Density, band gap and formation energy for a set of crystals that contain indium

Here we list density, band gap and formation energy for 15 crystals that contain indium. The calculations used r2SCAN+D3(BJ)-ATM and were run in the unnamed plane-wave code.

| crystal | structure | density (g/cm³) | band gap (eV) | formation energy (eV/atom) |
|---|---|---|---|---|
| In2CuAsS2 | I-4m2 | 5.14 | 0.0 | -0.553 |
| In8Ge2Sb4SeS | Amm2 | 5.46 | 0.0 | -0.252 |
| In2CuSnO6 | P-6m2 | 6.80 | 0.0 | -1.470 |
| Al2InBAs4 | R3m | 4.57 | 0.0 | -0.205 |
| In2AsP | P-4m2 | 5.20 | 0.6 | -0.361 |
| In4TeSeS2 | P3m1 | 5.12 | 0.6 | -0.624 |
| Ga2In2Se3S | P3m1 | 5.00 | 1.1 | -0.676 |
| Ga3InAsP3 | Amm2 | 4.65 | 1.4 | -0.450 |
| In2O3 | Pbcn | 7.51 | 1.6 | -1.848 |
| In2Au2SeS3 | C2 | 6.70 | 1.7 | -0.472 |
| Al2Ga2InP5 | Imm2 | 3.63 | 1.7 | -0.559 |
| GaIn3O6 | R32 | 7.12 | 2.0 | -1.878 |
| Y2AlGa2InN6 | P1 | 5.51 | 2.6 | -1.083 |
| Sc3InO6 | R-3 | 4.83 | 4.6 | -3.358 |
| GaInF6 | R-3 | 4.87 | 5.6 | -2.871 |

Crystals with a higher formation energy mostly have a smaller band gap. There are exceptions. In2Au2SeS3 is an exception. Its formation energy is higher than that of In2CuSnO6 (-0.472 eV/atom against -1.470 eV/atom). Yet its band gap is larger: 1.7 eV against 0.0 eV. Likewise, In2AsP has a higher formation energy than In2CuAsS2, -0.361 eV/atom against -0.553 eV/atom, but a larger band gap, 0.6 eV against 0.0 eV.